## Density, band gap and minimum optical phonon frequency across a set of crystals of space group P2_13

The table lists the density, band gap and minimum optical phonon frequency of 6 crystals of space group P2_13, all calculated with PBE in Quantum ESPRESSO.

| crystal | density (g/cm³) | band gap (eV) | min. optical phonon at Γ (cm⁻¹) |
|---|---|---|---|
| CoSi | 6.654 | 0.00 | 185.9 |
| IrSi | 13.521 | 0.00 | 109.4 |
| CoGe | 8.797 | 0.00 | 134.2 |
| FeSi | 6.351 | 0.16 | 209.3 |
| RuSi | 8.070 | 0.22 | 159.0 |
| SiO2 | 2.117 | 5.62 | -26.9 |

The minimum optical phonon frequency ranges from -26.9 cm⁻¹ for SiO2 to 209.3 cm⁻¹ for FeSi. No clear link between the minimum optical phonon frequency and the band gap appears among these crystals.

For reading the table: a negative phonon frequency represents an imaginary one. The presence of such a frequency means the structure is not stable in this form.